### Volumes per atom calculated for crystals of two elements

This memo collects calculated volumes per atom for 9 crystals of two elements. The calculations were run with LDA in VASP 6.6.1. The mean atomic mass column follows from the chemical formula and does not depend on the calculations.

```
crystal,structure,mean atomic mass (u),volume per atom (Å³)
MoB2,P6/mmm,39.19,8.51
Rh2W,Cmcm,129.89,13.83
CuS,Cmcm,47.80,15.76
AuPt,CsCl type,196.03,15.77
Al5Rh,I4/mcm,39.64,16.06
HfTi2,C2/m,91.41,17.69
AgSb,Cmcm,114.81,21.31
BaSi2,P6/mmm,64.50,23.88
AgBr,zinc blende,93.89,27.47
```

At the upper end of the volume per atom values is AgBr, with 27.47 Å³. At the lower end is MoB2, with 8.51 Å³. Knowing the mean atomic mass of a crystal in this table says little about its volume per atom.